## Calculated formation energy and band gap for crystals that contain oxygen

We run PBE calculations in CP2K on 15 crystals that contain oxygen and collect their formation energy and band gap in the table below. The mean atomic mass in the table doesn't come from the calculations. We get it straight from the formula.

| crystal | structure | mean atomic mass (u) | formation energy (eV/atom) | band gap (eV) |
|---|---|---|---|---|
| Na2La2Sb2O | Imm2 | 83 | -1.377 | 0.00 |
| PbO2 | P4_2/mnm | 80 | -0.788 | 0.00 |
| Sr2Zr2Te3O3 | Pmmm | 79 | -1.732 | 0.00 |
| ZrNbPb2O6 | R3m | 69 | -2.175 | 0.00 |
| MgNb2Pb3O9 | P-3m1 | 65 | -2.065 | 2.58 |
| Ba2ScBiO6 | P4/mmm | 62 | -2.351 | 0.00 |
| SrCaTa2O6 | I-42m | 59 | -2.885 | 0.00 |
| SrZrNbPbO6 | P2/m | 57 | -2.616 | 0.00 |
| HfTiN2O | Cc | 54 | -2.072 | 1.79 |
| SiSn2PbO8 | C2 | 50 | -1.418 | 0.27 |
| KPd2O3 | R-3m | 50 | -0.794 | 0.22 |
| AlGaIn2O4 | P312 | 49 | -1.752 | 0.00 |
| InAuH2O4 | Pm | 47 | -0.734 | 0.00 |
| Sc2CO | R-3m | 29 | -1.951 | 0.00 |
| MgO2 | I4_1/amd | 19 | -0.794 | 0.00 |

Knowing the formation energy of a crystal here tells us little about its mean atomic mass. With -0.788 eV/atom for PbO2 and -0.794 eV/atom for MgO2, the formation energy barely differs, yet we get 80 u and 19 u for the mean atomic mass. We cannot tell from calculations of this kind whether each crystal here can actually be made, and some are known only on paper.